We calculated the bulk modulus, Young's modulus and mean nearest-neighbour distance of 12 crystals that contain yttrium with r2SCAN, using the unnamed plane-wave code, and the results are collected in the table.

```
crystal             bulk modulus (GPa)  Young's modulus (GPa)  mean nearest-neighbour distance (Å)
Y2Se3 (Immm)                     46.39                     67                                 2.85
Y2Sc2Si3 (P-6m2)                 64.92                     68                                 2.65
YZn2 (cubic Laves)               75.93                    111                                 2.87
YScCu2 (P4/mmm)                  83.03                    101                                 2.91
YSc3Pt4Bi4 (P-43m)              106.01                    124                                 2.81
YSc3O6 (Pmn2_1)                 139.48                    150                                 2.12
Y2ScInN4 (I-4m2)                178.72                    272                                 2.32
LuYB4C4 (P4/m)                  187.61                    317                                 1.74
Y2Sc3InN6 (C2/m)                188.88                    311                                 2.27
YSc2In2N5 (Imm2)                189.70                    291                                 2.29
LaYGa2O6 (P4/mmm)               204.29                    288                                 2.07
YAl2N3 (P-3m1)                  218.18                    320                                 2.14
```

Of all the crystals listed, YScCu2 has the largest mean nearest-neighbour distance (2.91 Å) and LuYB4C4 the smallest (1.74 Å). As a rule, though not a strict one, the crystals with a higher Young's modulus are those with a smaller mean nearest-neighbour distance.

The tendency does not always hold. For YSc2In2N5 the Young's modulus is 291 GPa, for YSc3O6 it is 150 GPa. The mean nearest-neighbour distance of YSc2In2N5 is 2.29 Å, which is larger than the 2.12 Å of YSc3O6. A second exception concerns YZn2 and Y2Sc2Si3. YZn2 has the higher Young's modulus, 111 GPa against 68 GPa, yet its mean nearest-neighbour distance is larger than that of Y2Sc2Si3, 2.87 Å against 2.65 Å.